Computed band gap on the k-point mesh and formation energy for crystals that contain oxygen

We calculated the band gap on the k-point mesh and formation energy of 12 crystals that contain oxygen with PBE+U, running the calculations in VASP. The table gathers the results. A gap below 0.1 eV counts as zero.

| crystal | structure | gap on the k-point mesh (eV) | formation energy (eV/atom) |
|---|---|---|---|
| Ga2Co4O7 | P6_3/mmc | 0.7 | -1.628 |
| Rb2Fe2Sb2O7 | P-3m1 | 3.4 | -1.842 |
| Cs6Cr2O7 | P2_1/c | 2.2 | -1.879 |
| LaFe4Bi3O12 | Pm | 2.3 | -1.970 |
| Mn4CrO8 | C2/m | 0.0 | -1.987 |
| Sr2FeSb2O6 | I4/mmm | 0.0 | -2.025 |
| Li4Mn5Sb3O16 | Cm | 0.0 | -2.075 |
| SmV4Cu3O12 | C2/m | 0.0 | -2.204 |
| Ba2Y2Fe4O11 | Cmmm | 0.8 | -2.577 |
| SrV2P2O8 | R-3 | 3.3 | -2.818 |
| Sr6V5O15 | P1 | 0.6 | -2.888 |
| HoVO3 | Pnma | 1.9 | -3.310 |

The band gap on the k-point mesh and the formation energy do not follow each other in any clear way across these crystals. Of all the crystals listed, Ga2Co4O7 has the highest formation energy and HoVO3 the lowest formation energy, with -1.628 eV/atom and -3.310 eV/atom.

Keep in mind that such calculations cannot show whether every one of these crystals can be made, and some are known only on paper.